Calculated values of the maximum zone-centre phonon frequency without LO shift, elastic constant C33 and formation energy are reported for 6 crystals of space group P4/mmm that contain oxygen. VASP was used throughout, with LDA as the method.

```
crystal	max. phonon at Γ, no LO shift (cm⁻¹)	C33 (GPa)	formation energy (eV/atom)
W3MoO12	1042.27	661.7	-2.41
Ca2ZrSnO6	873.10	358.0	-3.01
Ca2ZrPbO6	838.32	321.5	-2.67
TiSnPb2O6	797.67	320.7	-2.19
Sr2ZrPbO6	806.13	314.5	-2.83
Ba2ZrPbO6	746.88	296.8	-2.89
```

A higher maximum zone-centre phonon frequency without LO shift is generally accompanied by a higher elastic constant C33, although the trend is not strict. A deviation is observed for Sr2ZrPbO6 compared with TiSnPb2O6. Its maximum zone-centre phonon frequency without LO shift is higher (806.13 cm⁻¹ against 797.67 cm⁻¹), but its elastic constant C33 (314.5 GPa) is lower than that of TiSnPb2O6 (320.7 GPa). The series Ca2ZrPbO6 321.5 GPa, Sr2ZrPbO6 314.5 GPa, Ba2ZrPbO6 296.8 GPa differs by a single element taken from successive rows of one group, and the elastic constant C33 falls at every step. The highest elastic constant C33 in the table is found for W3MoO12 (661.7 GPa), and the lowest for Ba2ZrPbO6 (296.8 GPa).

The synthesizability of these crystals cannot be inferred from calculations of this kind, and a number of them exist only on paper.